Calculations with r2SCAN in VASP give the lattice parameter a, minimum optical phonon frequency and band gap shown here. The set holds 11 crystals of space group Pa-3.

```
crystal	a (Å)	min. optical phonon at Γ (cm⁻¹)	band gap (eV)
SiO2	4.444	346	5.35
MgO2	4.826	228	4.58
CdO2	5.331	80	1.87
SnO2	5.098	110	1.57
FeS2	5.403	219	0.99
OsS2	5.644	141	0.22
AuSb2	6.732	46	0.00
PtSb2	6.501	79	0.00
NiAs2	5.747	109	0.00
HgO2	5.504	40	0.00
PdAs2	6.029	99	0.00
```

Compare the two ends. SiO2 shows the highest minimum optical phonon frequency, 346 cm⁻¹. HgO2 shows the lowest minimum optical phonon frequency, 40 cm⁻¹. There is a tendency here. Crystals with a higher minimum optical phonon frequency mostly show a larger band gap too. One exception is OsS2 compared with CdO2. The minimum optical phonon frequency of OsS2 is higher (141 cm⁻¹ against 80 cm⁻¹). Its band gap, 0.22 eV, is still smaller than the 1.87 eV of CdO2.